Below you find the substitution energy and change in volume per atom of 9 palladium-doped crystals. None of these values were measured. They were calculated with MACE-MPA-0 in MACE.

```
crystal  crystal structure                      defect  substitution energy (eV)  change in volume (%)
Al2Cu               I4/mcm  Pd-doped, cell of 24 atoms                     -1.26                   1.4
Nb                     bcc  Pd-doped, cell of 32 atoms                     -0.86                  -0.8
AuSb2                 Pa-3  Pd-doped, cell of 24 atoms                     -0.78                  -1.1
ThIr3B2             P6/mmm  Pd-doped, cell of 36 atoms                      0.64                   0.2
CoNiSi4               Pmmn  Pd-doped, cell of 24 atoms                      1.22                   3.0
W                      bcc  Pd-doped, cell of 32 atoms                      1.23                   0.0
ZnO            zinc blende  Pd-doped, cell of 32 atoms                      4.14                   1.6
TiO2              I4_1/amd  Pd-doped, cell of 30 atoms                      8.91                   0.3
LiNbO3                 R3c  Pd-doped, cell of 40 atoms                      9.82                  -0.6
```

The change in volume per atom is largest for Pd-doped CoNiSi4. Its value is 3.0 %. The change in volume per atom is smallest for Pd-doped AuSb2. Its value is -1.1 %. Sorting the crystals by change in volume per atom does not sort them by substitution energy. No clear link between the two appears here.